Crystals of space group Pm-3n: density and lattice parameter a

This table holds the density and lattice parameter a of 11 crystals of space group Pm-3n. The numbers come from MACE-MPA-0 calculations run in MACE. The column with mean atomic mass is not a result of the calculations. It follows directly from the formula.

| crystal | density (g/cm³) | mean atomic mass (u) | a (Å) |
|---|---|---|---|
| V3Si | 5.92 | 45.2 | 4.67 |
| V3Ge | 7.12 | 56.4 | 4.72 |
| V3Sn | 7.37 | 67.9 | 4.96 |
| ReW3 | 19.67 | 184.4 | 4.99 |
| V3Pb | 9.49 | 90.0 | 5.01 |
| W | 18.88 | 183.8 | 5.06 |
| Ta3Pd | 15.82 | 162.3 | 5.15 |
| Ti3Sn | 6.09 | 65.6 | 5.23 |
| Ta3Sb | 14.91 | 166.2 | 5.29 |
| Nb | 8.22 | 92.9 | 5.32 |
| Al3Sn | 4.15 | 49.9 | 5.43 |

The density spans from 4.15 g/cm³ for Al3Sn to 19.67 g/cm³ for ReW3. Crystals with a higher density tend to have a higher mean atomic mass as well. Take V3Si and Al3Sn. The density of V3Si is higher (5.92 g/cm³ vs. 4.15 g/cm³), but its mean atomic mass is lower (45.2 u vs. 49.9 u). This goes against the trend. The volume per atom is 20.0 Å³ for Al3Sn and 12.7 Å³ for V3Si. This explains why Al3Sn is less dense, even with heavier atoms. Density is mass per atom divided by volume per atom. Going down a group gives this series: V3Si 5.92 g/cm³, V3Ge 7.12 g/cm³, V3Sn 7.37 g/cm³, V3Pb 9.49 g/cm³. The density grows with every step.